For 17 crystals that contain yttrium, the bulk modulus, mean nearest-neighbour distance and Debye temperature were calculated with PBEsol in VASP 6.6.1. The values are given below.

```json
[
  {"crystal": "YCd3", "structure": "Fm-3m", "bulk modulus (GPa)": 68.92, "mean nearest-neighbour distance (Å)": 3.0546, "elastic Debye temperature (K)": 216},
  {"crystal": "Y3Cu2Au", "structure": "P-3m1", "bulk modulus (GPa)": 83.82, "mean nearest-neighbour distance (Å)": 2.9413, "elastic Debye temperature (K)": 262},
  {"crystal": "LuY3Pt4Sb4", "structure": "P-43m", "bulk modulus (GPa)": 112.23, "mean nearest-neighbour distance (Å)": 2.8093, "elastic Debye temperature (K)": 267},
  {"crystal": "Y2ZnCu", "structure": "Heusler", "bulk modulus (GPa)": 71.66, "mean nearest-neighbour distance (Å)": 3.0088, "elastic Debye temperature (K)": 287},
  {"crystal": "Y4InCu3", "structure": "Im-3m", "bulk modulus (GPa)": 72.52, "mean nearest-neighbour distance (Å)": 3.0487, "elastic Debye temperature (K)": 291},
  {"crystal": "Y2SeS", "structure": "P4/mmm", "bulk modulus (GPa)": 94.78, "mean nearest-neighbour distance (Å)": 2.7894, "elastic Debye temperature (K)": 322},
  {"crystal": "Y3PbC", "structure": "Pm-3m", "bulk modulus (GPa)": 84.88, "mean nearest-neighbour distance (Å)": 2.6290, "elastic Debye temperature (K)": 349},
  {"crystal": "Y3InC", "structure": "Pm-3m", "bulk modulus (GPa)": 83.72, "mean nearest-neighbour distance (Å)": 2.6340, "elastic Debye temperature (K)": 397},
  {"crystal": "YGaO3", "structure": "P3m1", "bulk modulus (GPa)": 97.97, "mean nearest-neighbour distance (Å)": 1.9980, "elastic Debye temperature (K)": 402},
  {"crystal": "Y3ScGa2N6", "structure": "C2/m", "bulk modulus (GPa)": 182.41, "mean nearest-neighbour distance (Å)": 2.2675, "elastic Debye temperature (K)": 488},
  {"crystal": "YNbO4", "structure": "P2_1", "bulk modulus (GPa)": 148.38, "mean nearest-neighbour distance (Å)": 2.0160, "elastic Debye temperature (K)": 540},
  {"crystal": "YScO3", "structure": "R-3", "bulk modulus (GPa)": 163.98, "mean nearest-neighbour distance (Å)": 2.1042, "elastic Debye temperature (K)": 550},
  {"crystal": "YSc2InN4", "structure": "I4/mmm", "bulk modulus (GPa)": 189.41, "mean nearest-neighbour distance (Å)": 2.3028, "elastic Debye temperature (K)": 651},
  {"crystal": "YSc2InN4", "structure": "P2/m", "bulk modulus (GPa)": 190.00, "mean nearest-neighbour distance (Å)": 2.2744, "elastic Debye temperature (K)": 658},
  {"crystal": "LuY2B6", "structure": "R-3m", "bulk modulus (GPa)": 177.22, "mean nearest-neighbour distance (Å)": 2.1247, "elastic Debye temperature (K)": 723},
  {"crystal": "LaYAl2O6", "structure": "Fm-3m", "bulk modulus (GPa)": 212.27, "mean nearest-neighbour distance (Å)": 2.0176, "elastic Debye temperature (K)": 738},
  {"crystal": "YScAl2N4", "structure": "R3m", "bulk modulus (GPa)": 212.08, "mean nearest-neighbour distance (Å)": 2.1634, "elastic Debye temperature (K)": 798}
]
```

As a rule, the Debye temperature falls as the mean nearest-neighbour distance rises in this table. Against the tendency, the Debye temperature of YSc2InN4 (P2/m) is higher than that of YGaO3 (658 K against 402 K), although YSc2InN4 (P2/m) has the larger mean nearest-neighbour distance (2.2744 Å against 1.9980 Å). The mean nearest-neighbour distance of YCd3, 3.0546 Å, is the largest mean nearest-neighbour distance in the table. At the other end stands YGaO3 with 1.9980 Å.